Minimum direct gaps for a set of crystals of space group P2/c

Calculated with GLLB-SC in GPAW 26.7.0, the minimum direct gaps of 6 crystals of space group P2/c are collected in the table below. All geometries come from an earlier relaxation with PBE+D3(BJ). Unlike the other columns, the mean atomic mass is taken from the formula rather than calculated.

```
crystal  minimum direct gap (eV)  mean atomic mass (u)
SnCl4                       4.46                 52.10
HfI4                        3.26                137.22
TiCl4                       4.04                 37.93
HfCl4                       6.30                 64.06
ZrCl4                       6.04                 46.60
HfF4                       10.73                 50.90
```

In this set, knowing the minimum direct gap of a crystal says little about its mean atomic mass. Of all entries, HfF4 has the largest minimum direct gap at 10.73 eV, while HfI4 has the smallest at 3.26 eV.